**Substitution energy and change in volume per atom of lead-doped crystals**

Listed here are 9 lead-doped crystals together with their substitution energy and change in volume per atom, which were obtained from MACE-MPA-0 calculations in MACE.

| crystal | crystal structure | defect | substitution energy (eV) | change in volume (%) |
|---|---|---|---|---|
| Li2Mg | Cmcm | Pb-doped, cell of 36 atoms | -1.0 | -0.81 |
| Zr2HfTiN4 | P2/m | Pb-doped, cell of 32 atoms | 6.7 | 2.24 |
| AlAgTe2 | P3m1 | Pb-doped, cell of 36 atoms | 0.4 | 2.69 |
| LaBiTeO2 | I4mm | Pb-doped, cell of 25 atoms | -0.3 | 1.90 |
| Nb6AlSiC4 | P-6m2 | Pb-doped, cell of 48 atoms | 1.2 | 0.62 |
| GaAs | zinc blende | Pb-doped, cell of 32 atoms | 1.4 | 2.33 |
| AlAgHg2S4 | I-42m | Pb-doped, cell of 40 atoms | 0.2 | 2.17 |
| LiTlPd2 | I4/mmm | Pb-doped, cell of 32 atoms | -0.1 | 0.24 |
| SrYCuSe3 | Cmcm | Pb-doped, cell of 36 atoms | 2.3 | 2.93 |

In most cases, a higher substitution energy goes together with a larger change in volume per atom. One deviation concerns Pb-doped Zr2HfTiN4 and Pb-doped AlAgTe2, where the substitution energy is higher for Pb-doped Zr2HfTiN4 (6.7 eV, compared with 0.4 eV for Pb-doped AlAgTe2) but the change in volume per atom of Pb-doped Zr2HfTiN4 (2.24 %) is smaller than that of Pb-doped AlAgTe2 (2.69 %). At the upper end of the range of change in volume per atom lies Pb-doped SrYCuSe3 with 2.93 %, and at the lower end Pb-doped Li2Mg with -0.81 %. All defects are treated as neutral. Their energies are given for atoms exchanged with the pure elements.